**Table: bulk modulus, transverse speed of sound and mean nearest-neighbour distance, crystals that contain lithium**

Calculated bulk modulus, transverse speed of sound and mean nearest-neighbour distance for 7 crystals that contain lithium (SevenNet-0, SevenNet 0.13.0).

```
crystal,structure,bulk modulus (GPa),transverse speed of sound (km/s),mean nearest-neighbour distance (Å)
LiErAg2,P4/mmm,52.47,1.5,3.02
Li2ZnGe,Cmcm,33.53,2.2,2.57
LiNbS2,P3m1,69.44,2.4,2.52
Na3LiH8Cl4O4,C2/m,19.92,2.4,1.49
LiBiO3,R-3c,98.41,2.7,1.97
K2Li8TaNbO10,P1,64.38,3.2,2.02
CaLi2MgP2O8,P-3,86.03,3.6,1.72
```

Of all entries, CaLi2MgP2O8 shows the highest transverse speed of sound (3.6 km/s) and LiErAg2 the lowest (1.5 km/s). Most crystals with a higher transverse speed of sound have a smaller mean nearest-neighbour distance, but the trend is not strict. The trend fails for K2Li8TaNbO10 and Na3LiH8Cl4O4. Although the transverse speed of sound of K2Li8TaNbO10 is higher (3.2 km/s, against 2.4 km/s), its mean nearest-neighbour distance is larger, at 2.02 Å against 1.49 Å. Averaged over the 4 crystals that contain oxygen, the transverse speed of sound is 3.0 km/s. The remaining crystals average 2.0 km/s.